### Results for crystals of space group R-3m: volume per atom and density

We calculated the volume per atom and density of 8 crystals of space group R-3m. The calculations used PBE and were run in VASP. The mean atomic mass comes from the formula, not from the calculations.

| crystal | mean atomic mass (u) | volume per atom (Å³) | density (g/cm³) |
|---|---|---|---|
| Ru2Pb | 136 | 22.15 | 10.23 |
| Pb3O2 | 131 | 20.68 | 10.50 |
| Ta2GeO | 113 | 14.46 | 12.93 |
| LuAlAs2 | 88 | 21.00 | 6.95 |
| TaAl2F | 63 | 15.83 | 6.66 |
| Ga2SnO3 | 51 | 14.43 | 5.87 |
| NiO | 37 | 9.06 | 6.84 |
| Be3S2 | 18 | 12.42 | 2.44 |

The largest volume per atom belongs to Ru2Pb, at 22.15 Å³. The smallest belongs to NiO, at 9.06 Å³. Crystals with a higher mean atomic mass mostly have a larger volume per atom as well. Pb3O2 and LuAlAs2 break the tendency. With 131 u, Pb3O2 has a higher mean atomic mass than LuAlAs2, which has 88 u. Yet the volume per atom of Pb3O2, 20.68 Å³, is smaller than that of LuAlAs2, 21.00 Å³.